# Films with (11-20) faces that contain nitrogen: surface energy, ionisation energy and band gap

The table lists the surface energy, ionisation energy and band gap of 9 films with (11-20) faces that contain nitrogen, calculated with r2SCAN in GPAW 26.7.0.

| crystal | crystal structure | film | surface energy (J/m²) | ionisation energy (eV) | band gap (eV) |
|---|---|---|---|---|---|
| KNO3(11-20) | R3m | 5.5 Å | 0.226 | 6.41 | 3.92 |
| CaCN2(11-20) | R-3m | 7.4 Å | 0.723 | 4.72 | 3.44 |
| Al4PN3(11-20) | P3m1 | 8.2 Å | 0.995 | 4.60 | 1.44 |
| AlIn2P2N(11-20) | P3m1 | 7.7 Å | 0.730 | 5.53 | 1.18 |
| InAlN2(11-20) | P3m1 | 8.3 Å | 1.512 | 5.38 | 1.11 |
| CdSiSbN(11-20) | P3m1 | 9.8 Å | 0.394 | 4.90 | 0.98 |
| Al2InPN2(11-20) | P3m1 | 6.9 Å | 0.875 | 5.14 | 0.82 |
| AlBSbN(11-20) | P3m1 | 6.8 Å | 0.266 | 4.53 | 0.64 |
| B2PN(11-20) | R3m | 10.1 Å | 0.407 | 4.90 | 0.21 |

There is no clear relation between the band gap and the surface energy of these crystals.